Computed values of ionisation energy and band gap for films with (001) faces

The table below lists the ionisation energy and band gap of 13 films with (001) faces, calculated with HSE06 in VASP 6.6.1. The geometries were not relaxed in these calculations but taken from an earlier relaxation with r2SCAN.

| crystal | crystal structure | film | ionisation energy (eV) | band gap (eV) |
|---|---|---|---|---|
| RuS2(001) | Pa-3 | 8.4 Å | 5.680 | 1.935 |
| PtSbAs(001) | P2_13 | 6.2 Å | 5.149 | 0.634 |
| KTcO4(001) | I4_1/a | 6.3 Å | 8.689 | 4.893 |
| NaIO4(001) | I4_1/a | 8.8 Å | 9.618 | 4.165 |
| SnSe(001) | rock salt | 15.0 Å | 4.115 | 0.369 |
| CdO(001) | rock salt | 7.1 Å | 5.654 | 1.051 |
| ThGeO4(001) | I4_1/a | 11.5 Å | 7.851 | 5.596 |
| MgH2(001) | rutile | 9.0 Å | 6.180 | 4.513 |
| InAs(001) | Pa-3 | 11.1 Å | 5.107 | 0.867 |
| Rb2CuBr2Cl2(001) | Cmce | 10.7 Å | 7.180 | 2.217 |
| YWN3(001) | C2/c | 8.7 Å | 6.166 | 2.570 |
| SiSn(001) | Pmma | 18.3 Å, H-capped | 4.521 | 0.699 |
| NaI(001) | rock salt | 12.8 Å | 6.693 | 4.779 |

A higher ionisation energy generally goes together with a larger band gap in this table. The tendency does not hold for NaIO4(001) and ThGeO4(001). Although the ionisation energy of NaIO4(001) is higher (9.618 eV, compared with 7.851 eV), its band gap of 4.165 eV is smaller than the 5.596 eV of ThGeO4(001).